### Distance to the site's neighbours and change in volume per atom across point defects in crystals that contain vanadium

This table holds calculated values of the distance to the site's neighbours and change in volume per atom for 9 point defects in crystals that contain vanadium. The calculations were done in UPET at the PET-OMAD-S level.

| crystal | crystal structure | defect | mean distance to neighbours (Å) | change in volume (%) |
|---|---|---|---|---|
| VIr | P4/mmm | Co-doped, cell of 32 atoms | 2.6177 | -0.87 |
| Ta3VW2N6 | Pmm2 | 16.7% O | 2.2532 | 0.72 |
| BiVO4 | I4_1/a | Zr-doped, cell of 24 atoms | 1.9876 | 1.77 |
| V3GeN | Cmcm | C-doped, cell of 30 atoms | 1.9975 | 0.27 |
| TaNb2V3N6 | P-6m2 | 5.56% C | 2.1901 | 0.30 |
| V6OsGe | Pm-3 | Sb-doped, cell of 32 atoms | 2.7149 | 1.30 |
| Ti3VSi8 | C222 | Ta-doped, cell of 24 atoms | 2.6825 | 0.55 |
| V3Pd | Pm-3n | Ag-doped, cell of 32 atoms | 2.6789 | 0.41 |
| NbVW2 | P2/m | 6.25% Re | 2.7101 | -0.28 |

Among these crystals, Zr-doped BiVO4 has the largest change in volume per atom, at 1.77 %, and Co-doped VIr the smallest change in volume per atom, at -0.87 %. In this table, the distance to the site's neighbours and the change in volume per atom show no clear relation to each other. Sb-doped V6OsGe and NbVW2 with 6.25% Re have nearly the same distance to the site's neighbours (2.7149 Å and 2.7101 Å), yet their values of change in volume per atom differ clearly: 1.30 % against -0.28 %.